**Elastic constant C44, formation energy and elastic constant C12: values for crystals of two elements**

For each of 9 crystals of two elements, the table records the elastic constant C44, formation energy and elastic constant C12 as calculated with r2SCAN in GPAW.

```
crystal     structure  C44 (GPa)  formation energy (eV/atom)  C12 (GPa)
InSb      zinc blende       30.2                      −0.254      34.52
Be2Ge    antifluorite       84.2                       0.234      72.68
GaFe3      Cu3Au type      126.8                      −0.130     157.37
SiPb3           P-4m2       14.3                       0.305      25.04
PtS         rock salt       21.9                      −0.069     107.15
GeC         rock salt      154.7                       1.233     125.28
LaMg        CsCl type       37.0                      −0.128      29.05
CoPt3      Cu3Au type      115.8                      −0.142     200.05
Si3As4          P-43m       57.4                      −0.054      43.71
```

The elastic constant C44 ranges from 14.3 GPa for SiPb3 to 154.7 GPa for GeC. A higher elastic constant C12 generally goes with a higher elastic constant C44 in this table, with some exceptions. One exception is PtS: its elastic constant C12 of 107.15 GPa is higher than the 29.05 GPa of LaMg, but its elastic constant C44, 21.9 GPa, is lower than that of LaMg, 37.0 GPa.